### Calculated work function, net spin moment per atom and mean nearest-neighbour distance for films with (001) faces

The values in this table are work function, net spin moment per atom and mean nearest-neighbour distance for 7 films with (001) faces, calculated in VASP 6.6.1 at the PBEsol level.

| crystal | crystal structure | film | work function (eV) | net moment per atom (μB) | mean nearest-neighbour distance (Å) |
|---|---|---|---|---|---|
| PrN(001) | rock salt | 5.0 Å | 1.89 | 0.958 | 2.23 |
| FeNi(001) | – | 8 Å, Fe at the surface | 4.26 | 1.711 | 2.38 |
| MnSi(001) | P2_13 | 6.7 Å | 4.37 | 0.849 | 2.33 |
| Ni2Cu2Ru(001) | C2/m | 12.2 Å | 4.57 | 0.305 | 2.46 |
| Ni4Pd(001) | C2/m | 15.9 Å | 4.74 | 0.603 | 2.43 |
| Fe2Co(001) | Fmmm | 17.8 Å | 4.92 | 2.280 | 2.40 |
| CoPt(001) | P2/m | 12.9 Å | 5.42 | 1.089 | 2.54 |

CoPt(001) has the largest mean nearest-neighbour distance, at 2.54 Å, while PrN(001) has the smallest, at 2.23 Å. If you compare work functions and mean nearest-neighbour distances, the crystals with the larger work functions mostly also have the larger mean nearest-neighbour distances. Fe2Co(001) and Ni2Cu2Ru(001) are a case where the trend breaks. Although Fe2Co(001) has the larger work function, at 4.92 eV versus 4.57 eV, its mean nearest-neighbour distance is smaller, at 2.40 Å versus 2.46 Å.